This table contains 11 crystals that contain strontium with their Poisson's ratio and transverse speed of sound, calculated with PBEsol in VASP 6.6.1. The column for mean atomic mass is computed from the formula alone.

```json
[
  {"crystal": "BaSrTi2O6", "structure": "Fm-3m", "mean atomic mass (u)": 41.7, "Poisson's ratio": 0.2347, "transverse speed of sound (km/s)": 4.6},
  {"crystal": "Sr2MgSO6", "structure": "Fm-3m", "mean atomic mass (u)": 32.8, "Poisson's ratio": 0.2216, "transverse speed of sound (km/s)": 4.5},
  {"crystal": "Sr2HfTiO6", "structure": "Fm-3m", "mean atomic mass (u)": 49.8, "Poisson's ratio": 0.2539, "transverse speed of sound (km/s)": 4.1},
  {"crystal": "Sr3VO4", "structure": "Pm-3m", "mean atomic mass (u)": 47.2, "Poisson's ratio": 0.2434, "transverse speed of sound (km/s)": 3.6},
  {"crystal": "SrO", "structure": "rock salt", "mean atomic mass (u)": 51.8, "Poisson's ratio": 0.2369, "transverse speed of sound (km/s)": 3.4},
  {"crystal": "K2SrSb2O7", "structure": "I4/mmm", "mean atomic mass (u)": 43.4, "Poisson's ratio": 0.2576, "transverse speed of sound (km/s)": 3.3},
  {"crystal": "SrPd2O6", "structure": "P-31m", "mean atomic mass (u)": 44.1, "Poisson's ratio": 0.3445, "transverse speed of sound (km/s)": 2.5},
  {"crystal": "Sr2IN", "structure": "R-3m", "mean atomic mass (u)": 79.0, "Poisson's ratio": 0.2504, "transverse speed of sound (km/s)": 2.4},
  {"crystal": "Sr2SiCN4", "structure": "C2/m", "mean atomic mass (u)": 33.9, "Poisson's ratio": 0.3280, "transverse speed of sound (km/s)": 2.3},
  {"crystal": "Sr2Si", "structure": "Pnma", "mean atomic mass (u)": 67.8, "Poisson's ratio": 0.2512, "transverse speed of sound (km/s)": 2.3},
  {"crystal": "SrLi3", "structure": "Fm-3m", "mean atomic mass (u)": 27.1, "Poisson's ratio": 0.4387, "transverse speed of sound (km/s)": 1.0}
]
```

The largest value of transverse speed of sound belongs to BaSrTi2O6 (4.6 km/s), the smallest to SrLi3 (1.0 km/s). In most cases, the higher the Poisson's ratio, the lower the transverse speed of sound. The tendency does not hold for SrPd2O6 compared with Sr2Si. Although SrPd2O6 has the higher Poisson's ratio (0.3445, against 0.2512 for Sr2Si), its transverse speed of sound of 2.5 km/s is higher than the 2.3 km/s of Sr2Si. Crystals that contain oxygen (7 entries) have a mean transverse speed of sound of 3.7 km/s, the others one of 2.0 km/s. Sr2HfTiO6 and Sr2IN have nearly the same Poisson's ratio (0.2539 and 0.2504) but clearly different transverse speed of sound (4.1 km/s and 2.4 km/s).

Whether each crystal can be synthesised is not determined by calculations of this kind, and some of them are hypothetical.